The values below were calculated, not measured. They cover ionisation energy, mean nearest-neighbour distance and minimum direct gap for 9 films with (010) faces and were obtained with PBEsol in the unnamed code.

| crystal | crystal structure | film | ionisation energy (eV) | mean nearest-neighbour distance (Å) | minimum direct gap (eV) |
|---|---|---|---|---|---|
| TaGaO4(010) | P2/c | 16.7 Å | 7.598 | 1.9088 | 3.29 |
| NbAlO4(010) | Pnc2 | 6.9 Å | 7.560 | 1.8258 | 2.83 |
| ZrHfO4(010) | Pmmn | 5.4 Å | 4.725 | 2.0618 | 2.53 |
| SiGeO4(010) | Cmmm | 9.2 Å | 7.551 | 1.7997 | 2.09 |
| Ta2O5(010) | Pmmn | 19.5 Å | 5.639 | 1.9162 | 2.04 |
| In2Ag3BiO6(010) | C2/m | 10.2 Å | 5.146 | 2.0777 | 1.67 |
| AlIn4Sb5(010) | Cm | 4.6 Å | 4.880 | 2.7252 | 1.33 |
| HfSiO4(010) | Cmmm | 9.8 Å | 6.833 | 1.8531 | 1.04 |
| Ag2Te(010) | P2_1/c | 6.6 Å | 4.844 | 2.7127 | 0.48 |

On the whole, a larger mean nearest-neighbour distance went with a lower ionisation energy in this table. TaGaO4(010) and SiGeO4(010) did not fit the tendency. TaGaO4(010) had the larger mean nearest-neighbour distance, 1.9088 Å against 1.7997 Å, and still the higher ionisation energy, 7.598 eV against 7.551 eV. Another exception was found for AlIn4Sb5(010) and ZrHfO4(010). The mean nearest-neighbour distance of AlIn4Sb5(010) was larger (2.7252 Å against 2.0618 Å for ZrHfO4(010)), but its ionisation energy of 4.880 eV was higher than the 4.725 eV of ZrHfO4(010). The largest mean nearest-neighbour distance was found for AlIn4Sb5(010), at 2.7252 Å. The smallest mean nearest-neighbour distance was that of SiGeO4(010), at 1.7997 Å. Although TaGaO4(010) and Ta2O5(010) were close in mean nearest-neighbour distance (1.9088 Å, 1.9162 Å), their ionisation energy was not: 7.598 eV for TaGaO4(010), 5.639 eV for Ta2O5(010).